Calculations with MACE-MPA-0 in MACE 0.3.16 supplied the elastic constant C44, maximum zone-centre phonon frequency without LO shift and elastic constant C13 shown below for 13 crystals of space group P3m1.

| crystal | C44 (GPa) | max. phonon at Γ, no LO shift (cm⁻¹) | C13 (GPa) |
|---|---|---|---|
| HfTa2NbAl2Co6 | 42 | 406.5 | 125.7 |
| Ta2Mo2CN3 | 96 | 543.0 | 236.8 |
| Pt7SiGe | 34 | 298.8 | 141.9 |
| Li2ZnSi3 | 35 | 328.2 | 44.4 |
| TaCrWP3 | 147 | 288.1 | 147.2 |
| Ge2Sn2Pb3C3 | 6 | 475.1 | 42.8 |
| CoPdGe | 41 | 211.6 | 105.9 |
| In2NiCu2Au | 20 | 173.1 | 72.6 |
| CoNiPd2 | 51 | 264.3 | 101.0 |
| NiIrRu2 | 121 | 225.2 | 167.2 |
| Si5SnPbC5 | 10 | 784.8 | 22.5 |
| GaBAsN | 40 | 591.3 | 50.5 |
| Mg4SiSnO8 | 37 | 852.5 | 54.2 |

At one end of the range stands Ta2Mo2CN3, with an elastic constant C13 of 236.8 GPa. At the other stands Si5SnPbC5, with 22.5 GPa. On the whole, the elastic constant C13 is higher where the elastic constant C44 is higher. One exception is CoNiPd2: its elastic constant C44 of 51 GPa is higher than the 34 GPa of Pt7SiGe, but its elastic constant C13, 101.0 GPa, is lower than that of Pt7SiGe, 141.9 GPa. Another exception concerns Li2ZnSi3 and In2NiCu2Au. Of the two, Li2ZnSi3 has the higher elastic constant C44, 35 GPa as opposed to 20 GPa, whereas its elastic constant C13 is lower: 44.4 GPa for Li2ZnSi3 and 72.6 GPa for In2NiCu2Au. A mean elastic constant C13 of 169.9 GPa is found for the 3 crystals that contain tantalum, and one of 80.3 GPa for the remainder.